### Computed formation energy, band gap and mean nearest-neighbour distance of selected crystals that contain sulfur

This table collects calculated formation energy, band gap and mean nearest-neighbour distance for 12 crystals that contain sulfur. The calculations were carried out in VASP 6.6.1 with r2SCAN. It should be said that the mean atomic mass is taken from the formula and is not an output of the calculations.

| crystal | structure | formation energy (eV/atom) | band gap (eV) | mean atomic mass (u) | mean nearest-neighbour distance (Å) |
|---|---|---|---|---|---|
| Zn3Se2S | P-3m1 | −0.5619 | 0.0 | 64.36 | 2.6031 |
| Cd3SeS2 | C2/m | −0.6845 | 0.4 | 80.05 | 2.7216 |
| BaSr3S6 | Imm2 | −1.8729 | 1.6 | 59.26 | 2.6421 |
| CsRbPt3S4 | Cmcm | −0.8803 | 1.7 | 103.54 | 2.6477 |
| Ag2HgSnS4 | Ama2 | −0.3021 | 0.0 | 82.91 | 2.4596 |
| Cd3PbS4 | Pm-3m | −0.6427 | 0.0 | 84.08 | 2.7994 |
| Pb8TeSe6S | P2/m | −0.6479 | 0.6 | 143.19 | 3.0772 |
| CoS2 | Pa-3 | −0.4904 | 0.0 | 41.02 | 2.1660 |
| Ag8S | F-43m | 0.2486 | 0.0 | 99.45 | 2.6547 |
| BaCa2PbBiSbS | I4mm | −1.1987 | 0.7 | 112.50 | 2.9145 |
| BaS | zinc blende | −2.1383 | 3.1 | 84.70 | 3.0467 |
| Sn2Se3S | R-3m | −0.4343 | 0.7 | 84.40 | 2.6675 |

There is a general tendency for the mean atomic mass to be higher where the mean nearest-neighbour distance is larger. Cd3PbS4 and CsRbPt3S4 are a case where the tendency fails, since Cd3PbS4 has the larger mean nearest-neighbour distance (2.7994 Å compared with 2.6477 Å) but a mean atomic mass that is lower (84.08 u compared with 103.54 u). Of the crystals in the table, Pb8TeSe6S has the largest mean nearest-neighbour distance (3.0772 Å) and CoS2 has the smallest mean nearest-neighbour distance (2.1660 Å).

It should be remembered that these calculations cannot tell us whether every one of these crystals can be made. Some are known only on paper.